Elastic constant C11 and transverse speed of sound of crystals that contain lead

This covers 11 crystals that contain lead. For each one the table gives elastic constant C11 and transverse speed of sound, calculated with PBE in GPAW 26.7.0.

| crystal | structure | C11 (GPa) | transverse speed of sound (km/s) |
|---|---|---|---|
| Sc3PbC | Pm-3m | 211.1 | 3.5 |
| Si6SnPb | R3m | 127.9 | 3.1 |
| ZrPbSeO2 | P4/mmm | 272.7 | 2.7 |
| La2TiPbO6 | R-3 | 196.6 | 2.5 |
| PbTiO3 | P4mm | 173.7 | 2.3 |
| Ge2PbTe3 | P-3m1 | 87.4 | 2.2 |
| Pb3SeS2 | P-3m1 | 87.6 | 2.0 |
| Pb2TeS | P4/mmm | 77.6 | 1.9 |
| CdPb2S3 | P-3m1 | 82.9 | 1.7 |
| Li2InPb | Heusler | 42.8 | 1.5 |
| CdPb2Te3 | P-3m1 | 59.5 | 1.4 |

The transverse speed of sound ranges from 1.4 km/s for CdPb2Te3 to 3.5 km/s for Sc3PbC. There is a rough trend. A higher transverse speed of sound mostly comes with a higher elastic constant C11.

The trend breaks for Si6SnPb and La2TiPbO6. Their transverse speeds of sound are 3.1 km/s and 2.5 km/s, their elastic constants C11 127.9 GPa and 196.6 GPa. So Si6SnPb has the higher transverse speed of sound but a lower elastic constant C11. The 3 crystals that contain tellurium have a mean transverse speed of sound of 1.8 km/s. The others average 2.4 km/s.